# Summary of density, mean nearest-neighbour distance and band gap in crystals that contain aluminium

Below are 10 crystals that contain aluminium with their density, mean nearest-neighbour distance and band gap, all computed at the LDA level using the unnamed code.

```
crystal                    density (g/cm³)  mean nearest-neighbour distance (Å)  band gap (eV)
MgAl7 (R-3m)                           2.7                                2.806          0.000
MgAl14Ga (R-3m)                        3.0                                2.762          0.000
AlGa2InSb4 (Pm)                        5.4                                2.644          0.000
GaAlSb2 (R3m)                          5.0                                2.627          0.315
GaAlP2 (P3m1)                          3.3                                2.341          1.425
YScAl3GaN6 (C2)                        5.2                                2.039          1.638
LaAlO3 (cubic perovskite)              6.8                                2.024          3.513
AlO (zinc blende)                      3.2                                1.926          0.000
ZnAl2O4 (spinel)                       4.7                                1.902          4.257
ScAl2GaO6 (R3)                         4.7                                1.882          4.714
```

Of all entries, MgAl7 has the largest mean nearest-neighbour distance, at 2.806 Å, and ScAl2GaO6 the smallest, at 1.882 Å. On the whole, entries whose mean nearest-neighbour distance is larger show a smaller band gap. GaAlP2 runs against this trend: its mean nearest-neighbour distance is larger than that of AlO (2.341 Å against 1.926 Å), yet its band gap, at 1.425 eV, is larger than the 0.000 eV of AlO. The mean nearest-neighbour distance of AlO is 1.926 Å and that of ZnAl2O4 is 1.902 Å, nearly equal, but the band gaps differ clearly, 0.000 eV versus 4.257 eV. Band gaps calculated with LDA are usually smaller than measured ones.